We computed the surface energy and net spin moment per atom of 10 films with (110) faces at the PBEsol level in VASP, and the table gathers the values.

| crystal | crystal structure | film | surface energy (J/m²) | net moment per atom (μB) |
|---|---|---|---|---|
| FeCo(110) | CsCl type | 5.9 Å | 2.7 | 2.21 |
| FeB(110) | I4_1/amd | 6.2 Å | 2.6 | 0.69 |
| CrFeNiCu(110) | P4mm | 3.4 Å | 2.5 | 0.81 |
| NiPt(110) | P4/mmm | 3.8 Å | 2.4 | 0.58 |
| Co2Pd(110) | I4/mmm | 7.4 Å | 2.3 | 1.31 |
| MnRh(110) | CsCl type | 4.2 Å | 2.2 | 2.01 |
| Mn2CoPd(110) | P4/mmm | 6.2 Å | 2.2 | 2.20 |
| Fe2CoPt(110) | Pmmm | 4.2 Å | 2.1 | 2.02 |
| HfCoSi(110) | half-Heusler | 6.1 Å | 2.0 | 0.00 |
| CoPd(110) | Pmmm | 6.4 Å | 1.9 | 1.10 |

Comparing the net spin moment per atom with the surface energy, no clear trend emerges across these crystals. The net spin moment per atom ranges from 0.00 μB for HfCoSi(110) to 2.21 μB for FeCo(110).